The following table gives calculated values for 17 crystals that contain scandium. The effective hole mass and density were computed with PBE+D3(BJ), and all runs were performed with VASP 6.6.1. These calculations leave open whether all of the crystals can actually be made, and some of them have so far existed only on paper.

```
crystal         structure  hole mass (mₑ)  density (g/cm³)
ScCl3                 R-3            1.52              2.5
ScCuBr4              C2/m            1.39              4.6
ScAuBr4              C2/m            1.03              5.3
La3Sc2GaTe9          P31m            0.70              5.2
ScBi2SbS6             R3m            0.63              5.4
ScAsTeSe2             R3m            0.62              5.6
Sc2Bi2Te3S3            Cm            0.49              6.1
Sc2Sb2Te3S3            Cm            0.41              5.1
ScAlTeSe2             R3m            0.40              4.9
ScSbTe2Se          P2_1/m            0.36              5.8
Sc4Bi2Te8Se            Cm            0.34              6.3
ScSb3Te2Se4           R3m            0.31              6.0
ScBi2SbSe6            R3m            0.28              6.6
Sc2Te2Se              R3m            0.25              5.2
ScBi2SbTe3S3           Cm            0.24              6.3
Sc4SbAs3Te4Se8        R3m            0.16              5.6
ScBiSb2Te6             Pm            0.12              6.7
```

Where the density is higher, the effective hole mass is usually smaller. Sc2Bi2Te3S3 and Sc2Te2Se form an exception: the higher density belongs to Sc2Bi2Te3S3 (6.1 g/cm³, compared with 5.2 g/cm³), whereas its effective hole mass (0.49 mₑ) is larger than that of Sc2Te2Se (0.25 mₑ). The values of density are bounded by those of ScBiSb2Te6 and ScCl3, at 6.7 g/cm³ and 2.5 g/cm³ respectively.